**Computed values for arsenic-doped crystals that contain phosphorus: distance to the site's neighbours and substitution energy**

Each row of the table is one of 13 arsenic-doped crystals that contain phosphorus. The distance to the site's neighbours and substitution energy are given for each. The calculations used PET-OMat-S and were run in UPET.

| crystal | crystal structure | defect | mean distance to neighbours (Å) | substitution energy (eV) |
|---|---|---|---|---|
| Au2P3 | C2/m | As-doped, cell of 30 atoms | 2.383 | 0.16 |
| AlGa3P4 | P-4m2 | As-doped, cell of 32 atoms | 2.455 | 0.23 |
| NiSi3P4 | I-42m | As-doped, cell of 32 atoms | 2.412 | 1.31 |
| LiPSe2 | Cc | As-doped, +2.4% biaxial strain in the (100) plane, cell of 32 atoms | 2.349 | 0.90 |
| GaIn3P4 | Amm2 | As-doped, +2.25% biaxial strain in the (001) plane, cell of 32 atoms | 2.613 | −0.03 |
| CaP | P-62m | As-doped, cell of 72 atoms | 2.431 | 0.11 |
| GeP | – | As-doped, sheet, cell of 36 atoms | 2.409 | 0.68 |
| AlGa2PN2 | Cm | As-doped, cell of 36 atoms | 2.335 | 0.75 |
| BaPd2P2 | Fmmm | As-doped, cell of 30 atoms | 2.535 | 0.12 |
| Ga3InP4 | R3m | As-doped, cell of 32 atoms | 2.534 | 0.29 |
| SrZn2P2 | P-3m1 | As-doped, cell of 30 atoms | 2.566 | 0.14 |
| Zr2Ge2PCl | P4mm | As-doped, cell of 24 atoms | 2.766 | −0.16 |
| ZnGaPS | R3m | As-doped, cell of 28 atoms | 2.399 | 1.74 |

A rough rule holds in this set. A larger distance to the site's neighbours tends to come with a lower substitution energy. Treat it as a tendency only. Here is a case that breaks the rule. As-doped NiSi3P4 has a distance to the site's neighbours of 2.412 Å, As-doped Au2P3 one of 2.383 Å. So the distance to the site's neighbours is larger for As-doped NiSi3P4. Its substitution energy is 1.31 eV, though, and that is higher than 0.16 eV for As-doped Au2P3. In this set, As-doped ZnGaPS has the highest substitution energy: 1.74 eV. As-doped Zr2Ge2PCl lies at the other end, with −0.16 eV. As-doped Au2P3 and As-doped ZnGaPS have nearly equal distance to the site's neighbours, 2.383 Å and 2.399 Å. Yet for As-doped Au2P3 the substitution energy is 0.16 eV, and for As-doped ZnGaPS it is 1.74 eV.

The defect energies refer to exchange of atoms with the pure elements. The defects themselves are neutral.